## Calculated density of states near the Fermi level, mean nearest-neighbour distance and work function of films that contain tungsten

Here we look at 14 films that contain tungsten. Their density of states near the Fermi level, mean nearest-neighbour distance and work function were calculated with PBEsol, using GPAW, and are collected in the table.

\begin{tabular}{lrrrrr}
\hline
crystal & crystal structure & film & DOS within 0.2 eV of the Fermi level (states/eV per atom) & mean nearest-neighbour distance (Å) & work function (eV) \\
\hline
WAs2(100) & C2/m & 15.8 Å & 0.6 & 2.547 & 4.644 \\
W2MoSi6(100) & – & 12 Å, Si at the surface & 0.3 & 2.499 & 4.823 \\
WMo(110) & Cmme & 9.0 Å & 0.8 & 2.577 & 4.192 \\
Nb2WMo2(0001) & R-3m & 9.2 Å & 0.9 & 2.618 & 3.992 \\
TaWN2(11-20) & P3m1 & 4.5 Å & 0.4 & 1.991 & 3.537 \\
Nb2W5(001) & C2/m & 10.5 Å & 0.9 & 2.654 & 3.961 \\
Al3W2B10(11-20) & – & 8 Å, W at the surface & 0.2 & 1.925 & 5.322 \\
WMoSi4(110) & C2/m & 8.9 Å & 0.5 & 2.541 & 5.021 \\
TaW(100) & – & 10 Å, Ta at the surface & 1.2 & 2.693 & 4.110 \\
W3Mo(010) & Immm & 4.5 Å & 1.0 & 2.581 & 4.647 \\
WSiC2(11-20) & R3m & 7.7 Å & 0.4 & 1.890 & 4.700 \\
WMoC2(11-20) & P-6m2 & 8.7 Å & 0.4 & 2.118 & 4.553 \\
TaWSi4(0001) & – & 9 Å, Ta at the surface & 0.7 & 2.535 & 3.941 \\
Nb2W3Si10(110) & – & 11 Å, Nb at the surface & 0.4 & 2.580 & 3.763 \\
\hline
\end{tabular}

As a rule, the mean nearest-neighbour distance and the density of states near the Fermi level rise together here, although the rule need not hold for every pair. Check Nb2W3Si10(110) and TaWSi4(0001) for yourself. Nb2W3Si10(110) has the larger mean nearest-neighbour distance (2.580 Å, against 2.535 Å for TaWSi4(0001)), yet its density of states near the Fermi level (0.4 states/eV per atom) is lower than that of TaWSi4(0001) (0.7 states/eV per atom). Likewise, W2MoSi6(100) and WSiC2(11-20) do not follow the tendency. For W2MoSi6(100) we find a mean nearest-neighbour distance of 2.499 Å and a density of states near the Fermi level of 0.3 states/eV per atom, for WSiC2(11-20) a mean nearest-neighbour distance of 1.890 Å and a density of states near the Fermi level of 0.4 states/eV per atom. So W2MoSi6(100) has the larger mean nearest-neighbour distance, while its density of states near the Fermi level is lower. Look at W3Mo(010) (mean nearest-neighbour distance 2.581 Å, density of states near the Fermi level 1.0 states/eV per atom) and Nb2W3Si10(110) (mean nearest-neighbour distance 2.580 Å, density of states near the Fermi level 0.4 states/eV per atom): close in the one, clearly apart in the other.